# Computed density of states near the Fermi level, maximum shift of a host atom and defect formation energy for a set of hydrogen interstitials

Here we look at 11 hydrogen interstitials. For each of them the table gives the density of states near the Fermi level, maximum shift of a host atom and defect formation energy, calculated with r2SCAN in the unnamed code.

| crystal | crystal structure | defect | DOS within 0.4 eV of the Fermi level (states/eV per atom) | max. shift of a host atom (Å) | defect formation energy (eV) |
|---|---|---|---|---|---|
| Zr3Hf2N5 | C2/m | H interstitial, cell of 31 atoms | 0.296 | 0.15 | 1.3 |
| AlCu | P4/mmm | H interstitial, cell of 33 atoms | 0.280 | 0.28 | 1.2 |
| PaN | rock salt | H interstitial, cell of 33 atoms | 0.669 | 0.10 | 0.6 |
| CaAu2Ge2 | I4/mmm | H interstitial, cell of 26 atoms | 0.295 | 0.60 | 0.6 |
| CoNiSi4 | P4/mmm | H interstitial, cell of 25 atoms | 0.142 | 0.20 | 1.2 |
| Ti2N | P4_2/mnm | H interstitial, cell of 25 atoms | 0.443 | 0.02 | −0.5 |
| VIr3 | Cu3Au type | H interstitial, cell of 33 atoms | 0.584 | 0.10 | 0.7 |
| ZrH2 | I4/mmm | H interstitial, cell of 25 atoms | 0.238 | 0.05 | 0.5 |
| TiMo8 | I4/mmm | H interstitial, cell of 28 atoms | 0.521 | 0.07 | 0.0 |
| TiB | Pnma | H interstitial, cell of 33 atoms | 0.454 | 0.04 | −0.4 |
| Sc7Cl10 | C2/m | H interstitial, cell of 52 atoms | 0.444 | 0.07 | −1.2 |

There is a tendency in the table for the maximum shift of a host atom to be larger where the defect formation energy is higher. We should not read too much into this tendency. For the H interstitial in Zr3Hf2N5 the defect formation energy is 1.3 eV and for the H interstitial in CaAu2Ge2 it is 0.6 eV, so the H interstitial in Zr3Hf2N5 has the higher defect formation energy. Its maximum shift of a host atom, however, is smaller, at 0.15 Å against 0.60 Å. The H interstitial in TiB and the H interstitial in Sc7Cl10 also go against the tendency. The H interstitial in TiB has the higher defect formation energy of the two, −0.4 eV compared with −1.2 eV, but its maximum shift of a host atom of 0.04 Å is smaller than the 0.07 Å of the H interstitial in Sc7Cl10. Among the crystals, 3 contain titanium. Their mean maximum shift of a host atom is 0.04 Å, against 0.19 Å for the other crystals.